The density and maximum zone-centre phonon frequency without LO shift of elemental crystals from calculation

Each of the 10 elemental crystals in the table has been treated with CHGNet 0.3.0 in the chgnet package, and the density and maximum zone-centre phonon frequency without LO shift given there are the results of these calculations.

```
crystal  structure  density (g/cm³)  max. phonon at Γ, no LO shift (cm⁻¹)
Sb            R-3m              6.6                                    54
Ru             hcp             12.0                                    99
Ca        P6_3/mmc              1.6                                   129
Ge         diamond              5.1                                   157
Cu             hcp              8.9                                   180
Ge            C2/m              4.9                                   201
Ir           Fd-3m             20.4                                   288
Cu           Fd-3m              8.5                                   393
Co           Fd-3m              8.6                                   464
Be             hcp              1.9                                   527
```

The maximum zone-centre phonon frequency without LO shift gives little indication of the density here. At the upper end of the density values stands Ir with 20.4 g/cm³. The lower end is held by Ca, with 1.6 g/cm³.